Crystals of space group P-43m: longitudinal speed of sound, Poisson's ratio and Young's modulus

For 18 crystals of space group P-43m, the table gives longitudinal speed of sound, Poisson's ratio and Young's modulus. The values come from PBEsol calculations that I run in VASP 6.6.1.

```
crystal      longitudinal speed of sound (km/s)  Poisson's ratio  Young's modulus (GPa)
Sc4NiPd3Sb4                                 5.1           0.2868                 143.31
Mg4Ag4SbAs3                                 4.0           0.3991                  44.15
Al4AsN3                                     8.2           0.2974                 178.51
Mg4Ag3PdSb4                                 4.2           0.3255                  75.69
ZrTi3Pd4Sn4                                 5.1           0.3183                 144.60
Li4Al3GaC4                                  9.9           0.1200                 302.15
MnBe3Se4                                    5.1           0.3010                  85.99
Nb3VFe4Sb4                                  5.8           0.3123                 204.71
Zn4TeSe3                                    4.2           0.3035                  71.71
Mg3CdO4                                     6.4           0.3563                 100.72
MgCd3S4                                     4.5           0.3683                  48.00
Zn3HgTe4                                    3.4           0.3137                  53.59
Mg4TiN4                                     8.9           0.2530                 198.73
Li4Al4Si3Ge                                 7.6           0.1772                 124.71
Mg3CdTe4                                    3.5           0.3550                  32.65
Hf4CoIr3Sb4                                 4.6           0.2953                 204.52
Cu4BrCl3                                    4.0           0.4128                  31.53
Be3HgTe4                                    3.9           0.2815                  72.50
```

On the whole, the Young's modulus rises with the longitudinal speed of sound: where the longitudinal speed of sound is higher, the Young's modulus tends to be higher too. Compare Mg3CdO4 with Hf4CoIr3Sb4. The longitudinal speed of sound is 6.4 km/s for Mg3CdO4 and 4.6 km/s for Hf4CoIr3Sb4. The Young's modulus is 100.72 GPa and 204.52 GPa. So Mg3CdO4 has the higher longitudinal speed of sound and yet the lower Young's modulus. Another exception comes from Cu4BrCl3 and Zn3HgTe4. The longitudinal speed of sound of Cu4BrCl3 is higher, at 4.0 km/s compared with 3.4 km/s for Zn3HgTe4, but Cu4BrCl3 still shows a Young's modulus of 31.53 GPa, which is lower than the 53.59 GPa of Zn3HgTe4. Averaged over the crystals that contain aluminium, 3 in all, the longitudinal speed of sound is 8.6 km/s. For the rest it is 4.8 km/s. Of all the crystals here, Li4Al3GaC4 comes out with the highest longitudinal speed of sound (9.9 km/s), while Zn3HgTe4 has the lowest (3.4 km/s). Calculations of this kind cannot show that all of these crystals can be made. Some of them exist only on paper.